Using VASP with r2SCAN, the formation energy, density and mean nearest-neighbour distance were calculated for 14 crystals that contain copper, and the results are collected below. Mean atomic mass is included as a quantity fixed by the formula, independent of the calculations.

<table>
<tr><th>crystal</th><th>structure</th><th>formation energy (eV/atom)</th><th>density (g/cm³)</th><th>mean nearest-neighbour distance (Å)</th><th>mean atomic mass (u)</th></tr>
<tr><td>Mg2InCuS4</td><td>I-42m</td><td>-1.1393</td><td>3.37</td><td>2.38</td><td>44.4</td></tr>
<tr><td>CuScO2</td><td>P6_3/mmc</td><td>-2.6214</td><td>4.55</td><td>1.90</td><td>35.1</td></tr>
<tr><td>YAl2Cu3O6</td><td>C2/m</td><td>-2.3513</td><td>5.17</td><td>1.89</td><td>35.8</td></tr>
<tr><td>Cu2HgSnSeS3</td><td>Cm</td><td>-0.3742</td><td>5.83</td><td>2.37</td><td>77.7</td></tr>
<tr><td>Al6Cu5Rh</td><td>Pmmm</td><td>-0.3817</td><td>6.22</td><td>2.56</td><td>48.5</td></tr>
<tr><td>Ti7CoCu8</td><td>Pmm2</td><td>-0.0968</td><td>6.82</td><td>2.53</td><td>56.4</td></tr>
<tr><td>Cu3Se2</td><td>P4mm</td><td>-0.1429</td><td>6.90</td><td>2.44</td><td>69.7</td></tr>
<tr><td>TlCuTe2</td><td>I-42d</td><td>-0.1821</td><td>6.91</td><td>2.66</td><td>130.8</td></tr>
<tr><td>AlCuAg2</td><td>C2/c</td><td>-0.0308</td><td>8.38</td><td>2.62</td><td>76.6</td></tr>
<tr><td>CdCu5</td><td>P6/mmm</td><td>0.0834</td><td>8.64</td><td>2.50</td><td>71.7</td></tr>
<tr><td>LuCoCuP2</td><td>I-4m2</td><td>-0.7831</td><td>8.72</td><td>2.40</td><td>71.9</td></tr>
<tr><td>AlNi2Cu3AgSn</td><td>Pmm2</td><td>-0.0592</td><td>8.75</td><td>2.63</td><td>70.2</td></tr>
<tr><td>NiCu</td><td>WC type</td><td>0.0512</td><td>9.30</td><td>2.48</td><td>61.1</td></tr>
<tr><td>Ni2Cu3Au4Sn3</td><td>P3m1</td><td>0.0527</td><td>11.91</td><td>2.59</td><td>121.0</td></tr>
</table>

The highest formation energy in the table belongs to CdCu5 (0.0834 eV/atom). The lowest belongs to CuScO2 (-2.6214 eV/atom). In general, the formation energy is higher where the density is higher, although the trend is not strict. The tendency does not hold for LuCoCuP2 compared with Ti7CoCu8. Although the density of LuCoCuP2 is higher, 8.72 g/cm³ as opposed to 6.82 g/cm³, its formation energy of -0.7831 eV/atom is lower than the -0.0968 eV/atom of Ti7CoCu8. The calculations say nothing about whether each of these crystals can be produced. A number of them exist on paper only.